Calculated band gap and electron affinity for films with (11-20) faces that contain arsenic

Below are 11 films with (11-20) faces that contain arsenic, each with its band gap and electron affinity as calculated with PBE in SIESTA 5.4.2. All structures were first relaxed with PBEsol. The calculations here then started from them.

| crystal | crystal structure | film | band gap (eV) | electron affinity (eV) |
|---|---|---|---|---|
| Cd4As2S(11-20) | P3m1 | 4.4 Å | 2.00 | 3.2 |
| In2SbAs(11-20) | R3m | 6.7 Å | 0.29 | 4.3 |
| AlGa3AsP3(11-20) | R3m | 5.8 Å | 0.35 | 4.9 |
| GaAlAs2(11-20) | R3m | 16.0 Å | 0.98 | 4.1 |
| AlGaSbAs(11-20) | – | 8 Å, Sb at the surface | 0.53 | 3.9 |
| RbCd4As3(11-20) | R-3m | 8.9 Å | 0.25 | 3.7 |
| AlAs(11-20) | wurtzite | 10.0 Å | 1.60 | 3.8 |
| AlGaIn3As5(11-20) | R3m | 6.3 Å | 0.42 | 4.5 |
| Hg2AsI(11-20) | R3m | 9.0 Å | 1.63 | 3.3 |
| Li2AlCuAs2(11-20) | R3m | 4.1 Å | 1.34 | 2.4 |
| In3AsPN(11-20) | P3m1 | 4.0 Å | 1.70 | 3.4 |

The band gap ranges from 0.25 eV for RbCd4As3(11-20) up to 2.00 eV for Cd4As2S(11-20). Crystals with a larger electron affinity mostly have a smaller band gap. RbCd4As3(11-20) and GaAlAs2(11-20) are one counterexample. The electron affinity of GaAlAs2(11-20) (4.1 eV) is larger than that of RbCd4As3(11-20) (3.7 eV), but the band gap of GaAlAs2(11-20) (0.98 eV) is larger than that of RbCd4As3(11-20) (0.25 eV). Averaged over the 4 crystals that contain gallium, the band gap is 0.57 eV. Over the remaining ones it is 1.26 eV.